This entry gives the calculated volume per atom, formation energy and effective electron mass for 9 crystals that contain potassium, obtained with HSE06 in VASP.

| crystal | volume per atom (Å³) | formation energy (eV/atom) | electron mass (mₑ) |
|---|---|---|---|
| KMg4As2P (P4/mmm) | 24.78 | -0.745 | 0.39 |
| KLiHgTe2 (I-4m2) | 31.46 | -0.858 | 0.14 |
| KLiCdTe2 (I-4m2) | 31.70 | -0.981 | 0.18 |
| KLiZnTe2 (I-4m2) | 29.00 | -0.988 | 0.19 |
| KGaS2 (I-42d) | 25.45 | -1.108 | 0.36 |
| KLiMgTe2 (I-4m2) | 31.11 | -1.169 | 0.22 |
| KMg2GaS4 (I-42m) | 23.46 | -1.266 | 0.27 |
| KCdF3 (cubic perovskite) | 17.36 | -2.540 | 0.47 |
| KNbO3 (R3m) | 12.94 | -2.653 | 0.82 |

As a rule, the formation energy is higher where the volume per atom is larger, with some exceptions. Compared with KMg4As2P, KLiMgTe2 has a larger volume per atom (31.11 Å³ against 24.78 Å³) and still a formation energy that is lower (-1.169 eV/atom against -0.745 eV/atom). The 4 crystals that contain tellurium have a mean formation energy of -0.999 eV/atom, the others a mean of -1.662 eV/atom.